Band gap on the k-point mesh and maximum atomic spin moment of crystals that contain niobium

Listed below are 6 crystals that contain niobium. Their band gap on the k-point mesh and maximum atomic spin moment were calculated in VASP with r2SCAN. Before these calculations, all structures were relaxed with PBE+U. Gaps under 0.1 eV are given as zero. Mean atomic mass: from the formula, not from the calculations.

```
crystal     structure  gap on the k-point mesh (eV)  max. spin moment of an atom (μB)  mean atomic mass (u)
NbV3O8             Cm                           0.0                               1.7                 31.14
Ba4NbNiO8        Cmmm                           0.2                               1.1                 59.21
Li3NbCo4O8       C2/m                           1.2                               2.6                 29.84
Nb4Co3O13         R3m                           1.6                               2.6                 37.82
YNb2FeO8         P2/c                           2.0                               4.2                 38.21
SrNb2Co2O9     Cmc2_1                           0.9                               2.8                 38.23
```

YNb2FeO8 has the largest band gap on the k-point mesh (2.0 eV), and NbV3O8 has the smallest band gap on the k-point mesh (0.0 eV). Crystals with a larger band gap on the k-point mesh mostly have a larger maximum atomic spin moment. Against the trend, Nb4Co3O13 has a larger band gap on the k-point mesh than SrNb2Co2O9, 1.6 eV against 0.9 eV, while its maximum atomic spin moment of 2.6 μB is smaller than the 2.8 μB of SrNb2Co2O9. These calculations do not show whether all of these crystals can be made. Some exist only on paper.